Results for crystals of three elements: minimum direct gap, effective electron mass and effective hole mass

I ran PBEsol calculations in Elk for 10 crystals of three elements, and the table gives their minimum direct gap, effective electron mass and effective hole mass. The crystal structures used here had been relaxed beforehand with r2SCAN. The mean atomic mass in the table is not a result of the calculations. It follows from the formula of each crystal.

```
crystal	structure	minimum direct gap (eV)	electron mass (mₑ)	hole mass (mₑ)	mean atomic mass (u)
NbRuBi	half-Heusler	1.47	0.30	0.662	134.3
TaRuP	half-Heusler	1.44	0.29	0.632	104.3
KAgI2	P-3m1	2.21	0.24	0.831	100.2
InAlSb2	P3m1	0.30	0.03	0.068	96.3
NbRuAs	half-Heusler	1.53	0.29	0.637	89.6
Al2SbAs	R3m	0.41	0.09	0.188	62.7
ScPdP	half-Heusler	1.03	0.58	0.232	60.8
AlInP2	P3m1	1.50	0.35	0.292	50.9
ZrGeO4	Cmmm	1.32	0.37	1.696	38.0
CsCaH3	cubic perovskite	2.94	0.45	0.847	35.2
```

Crystals with a larger minimum direct gap mostly have a larger effective hole mass as well. Against this trend, NbRuAs has an effective hole mass of 0.637 mₑ, which is smaller than the 1.696 mₑ of ZrGeO4, although its minimum direct gap of 1.53 eV is larger than the 1.32 eV of ZrGeO4. The effective hole mass is largest for ZrGeO4 (1.696 mₑ) and smallest for InAlSb2 (0.068 mₑ).